Survey of mean nearest-neighbour distance and Fermi velocity across crystals that contain indium

We consider 11 crystals that contain indium. Their mean nearest-neighbour distance and Fermi velocity were computed in VASP 6.6.1 at the r2SCAN level and are listed below.

```
crystal               mean nearest-neighbour distance (Å)  mean Fermi velocity (×10⁵ m/s)
InAg (R-3m)                                         2.974                          12.056
InAg2Sn (P4/mmm)                                    3.096                          11.901
MgIn2 (I4/mmm)                                      3.156                          11.652
Li2InAg (F-43m)                                     2.835                          10.830
InAgSn2 (C2/m)                                      3.020                          10.597
InAuPd2 (Heusler)                                   2.792                           9.504
In2Ge (antifluorite)                                2.957                           8.947
Li3In (Fm-3m)                                       2.880                           8.927
InAu2Pd (P3m1)                                      2.783                           7.665
InPbS2 (P4/mmm)                                     2.910                           6.604
InS (wurtzite)                                      2.639                           4.125
```

The Fermi velocity reaches its maximum for InAg and its minimum for InS. The two values are 12.056 ×10⁵ m/s and 4.125 ×10⁵ m/s. The mean nearest-neighbour distance and the Fermi velocity tend to rise together. Where the mean nearest-neighbour distance is larger, the Fermi velocity is mostly higher too. In2Ge is an exception. Its mean nearest-neighbour distance is larger than that of Li2InAg (2.957 Å against 2.835 Å). Yet its Fermi velocity, 8.947 ×10⁵ m/s, is lower than that of Li2InAg, 10.830 ×10⁵ m/s.